# Minimum direct gaps of crystals that contain lithium

For 18 crystals that contain lithium, we compute the minimum direct gaps with r2SCAN, using VASP 6.6.1, and collect the results in the table below. Before these calculations, we relax the crystal structures with PBE. The formula of each crystal fixes its mean atomic mass, so this column is not a result of the calculations.

| crystal | mean atomic mass (u) | minimum direct gap (eV) |
|---|---|---|
| Cs2LiAlI6 (P4/mmm) | 106.1 | 0.79 |
| BaLiLaHf3O9 (P3m1) | 64.2 | 4.09 |
| SrLiLaHf3O9 (P3m1) | 60.9 | 4.15 |
| CaLiLaHf3O9 (P3m1) | 57.7 | 4.13 |
| LiTaNbAgO6 (R3) | 48.5 | 2.58 |
| CsLiNb2O6 (R3m) | 42.2 | 3.42 |
| LiYZr2O6 (Amm2) | 37.4 | 4.45 |
| Li3BiO4 (Pmn2_1) | 36.7 | 1.76 |
| Rb3NaLi4S4 (P-43m) | 36.3 | 2.71 |
| Li4TaSbO6 (C2) | 35.5 | 3.34 |
| SrLiLaTi3O9 (P3m1) | 34.7 | 2.72 |
| LiNbO3 (C2/m) | 29.6 | 4.09 |
| LiGaO2 (P3m1) | 27.2 | 1.24 |
| CaLi3MnP3 (R-3) | 26.1 | 0.65 |
| LiCoO2 (R-3m) | 24.5 | 1.85 |
| Li2NbOF5 (P3_1) | 24.2 | 4.68 |
| Li3PS4 (I-42m) | 22.5 | 3.16 |
| Li6MoSiO8 (Pm) | 18.4 | 3.00 |

Of all the crystals here, Li2NbOF5 shows the largest minimum direct gap, at 4.68 eV, while CaLi3MnP3 shows the smallest minimum direct gap, at 0.65 eV. For this set of crystals, knowing the mean atomic mass tells us little about the minimum direct gap. Averaged over the 3 crystals that contain hafnium, the minimum direct gap is 4.12 eV. For the remaining crystals, the mean is 2.70 eV. LiCoO2 and Li2NbOF5 have nearly the same mean atomic mass (24.5 u and 24.2 u), but their minimum direct gaps differ clearly (1.85 eV and 4.68 eV).